# Elemental crystals: Fermi velocity, density of states near the Fermi level and maximum atomic spin moment

For 6 elemental crystals, the Fermi velocity, density of states near the Fermi level and maximum atomic spin moment were calculated with LDA (VWN). The calculations were run in FLEUR MaX-R8.1, and the results are collected in the table below. The structures were not relaxed at the level used here. They were relaxed beforehand with PBEsol.

```
crystal,structure,mean Fermi velocity (×10⁵ m/s),DOS within 0.2 eV of the Fermi level (states/eV per atom),max. spin moment of an atom (μB)
Er,fcc,0.3,15.29,2.32
Fe,bcc,4.1,0.99,2.09
Co,bcc,3.0,1.58,1.73
Pr,fcc,1.4,6.36,1.61
Ni,hcp,2.0,2.00,0.62
Ni,bcc,2.6,1.86,0.46
```

The maximum atomic spin moment ranges from 0.46 μB for Ni (bcc) to 2.32 μB for Er. The maximum atomic spin moment and the Fermi velocity appear to vary independently of each other within this set.